The minimum optical phonon frequency, maximum zone-centre phonon frequency without LO shift and mean nearest-neighbour distance of crystals of space group P3m1

In this section we turn to 19 crystals of space group P3m1, whose minimum optical phonon frequency, maximum zone-centre phonon frequency without LO shift and mean nearest-neighbour distance were calculated with PET-OMat-S using UPET and are set out in the table below.

```
crystal      min. optical phonon at Γ (cm⁻¹)  max. phonon at Γ, no LO shift (cm⁻¹)  mean nearest-neighbour distance (Å)
Nb2GeSn                               -31.86                                 218.9                               2.8442
SrMg2AsP                              108.68                                 289.6                               2.7517
ZrHfGeSe6                             -34.53                                 188.4                               2.7136
Mn3CuAg2                               22.95                                 241.6                               2.6533
MgCdHgSe3                              25.32                                 272.0                               2.6492
Pd2RuMo3Si3                            47.96                                 319.9                               2.5022
Zn4Te2SeS                              34.03                                 288.6                               2.4934
ZnCd3S4                                36.39                                 308.1                               2.4893
MgZnPI                                 50.83                                 370.4                               2.4746
Zn4Cd4SeS7                             23.82                                 316.7                               2.4443
Al2GaInP4                              54.86                                 433.4                               2.4063
Co2RuMo3Si3                            39.74                                 322.8                               2.4020
CoPdRuSi6                              70.32                                 361.0                               2.3679
Hf3Nb3CN5                              67.68                                 617.2                               2.2338
Nb2Cr2SiC3                             63.92                                 655.8                               2.1711
AlGa2SbN2                              40.26                                 628.9                               2.0894
TiRu3CN3                             -118.67                                 643.9                               2.0012
BaSiBH                                170.97                                2027.7                               1.8003
SnC7                                   67.78                                1193.6                               1.6456
```

The mean nearest-neighbour distance and the maximum zone-centre phonon frequency without LO shift tend to run in opposite directions: where the mean nearest-neighbour distance is larger, the maximum zone-centre phonon frequency without LO shift is mostly lower. Compare SrMg2AsP and Mn3CuAg2. Although the mean nearest-neighbour distance of SrMg2AsP is larger (2.7517 Å against 2.6533 Å), its maximum zone-centre phonon frequency without LO shift (289.6 cm⁻¹) is higher than the 241.6 cm⁻¹ of Mn3CuAg2. The mean nearest-neighbour distances range from 1.6456 Å for SnC7 up to 2.8442 Å for Nb2GeSn.

In the table of phonon frequencies that follows, a negative entry stands for an imaginary frequency, and its presence indicates that the structure is not stable in the form considered here.